The band gap, shear modulus and bulk modulus of the 6 crystals that contain sodium in the following table are calculated values, obtained with PBE as implemented in GPAW 26.7.0.

| crystal | structure | band gap (eV) | shear modulus (GPa) | bulk modulus (GPa) |
|---|---|---|---|---|
| Na2ZnGeO4 | C2/m | 1.8 | 62.5 | 109.2 |
| NaYZnN2 | I4mm | 0.9 | 44.0 | 82.5 |
| NaLiSc2Se4 | P4/mmm | 0.0 | 37.7 | 59.4 |
| Na3P | P6_3/mmc | 0.4 | 14.3 | 24.9 |
| NaGa2Cd | Heusler | 0.0 | 6.3 | 34.0 |
| NaBr | P6_3/mmc | 4.0 | 4.4 | 15.4 |

Within this set, knowing the band gap of a crystal says little about its bulk modulus. It should be kept in mind that calculations like these leave open whether all of the crystals can be made, as some exist only on paper.